The following table gathers calculated values of the elastic constant C12, shear modulus and density for 12 crystals that contain copper. All of them come from PET-OMAD-S calculations carried out in UPET 0.3.1.

| crystal | structure | C12 (GPa) | shear modulus (GPa) | density (g/cm³) |
|---|---|---|---|---|
| Li2Cu2TeSe | P4mm | 8.34 | 18.6 | 5.650 |
| BaCuSF | P4/nmm | 31.36 | 30.9 | 5.699 |
| KIn6Cu4 | P-6m2 | 40.96 | 24.7 | 7.329 |
| CdCu2SiSe4 | I-4 | 55.13 | 24.1 | 5.505 |
| Cu4TeSeS2 | R3m | 70.39 | 12.0 | 5.697 |
| Al4CuPt | R-3m | 76.06 | 43.6 | 6.186 |
| Al3CuPt | P3m1 | 85.10 | 62.3 | 7.368 |
| Zn2CuAg | P4/mmm | 101.25 | 30.6 | 9.151 |
| AlCuAgPt | P4/mmm | 111.14 | 56.4 | 11.466 |
| ZnCu | CsCl type | 120.94 | 31.1 | 8.696 |
| CuAu | P4/mmm | 131.77 | 40.7 | 15.249 |
| Cu2AgRu | P3m1 | 181.70 | 51.6 | 10.458 |

On the whole, the elastic constant C12 is higher in crystals whose density is higher, although not in every case. The tendency breaks down for BaCuSF and CdCu2SiSe4: BaCuSF has the higher density of the two (5.699 g/cm³ against 5.505 g/cm³), yet its elastic constant C12 (31.36 GPa) is lower than that of CdCu2SiSe4 (55.13 GPa). Likewise, KIn6Cu4 and Cu4TeSeS2 do not follow the general pattern: the density is higher for KIn6Cu4 (7.329 g/cm³) than for Cu4TeSeS2 (5.697 g/cm³), while the elastic constant C12 is lower for KIn6Cu4 (40.96 GPa) than for Cu4TeSeS2 (70.39 GPa). The density is highest for CuAu (15.249 g/cm³) and lowest for CdCu2SiSe4 (5.505 g/cm³). If we separate out the 3 crystals that contain selenium, their mean density comes to 5.617 g/cm³, while the rest average 9.067 g/cm³.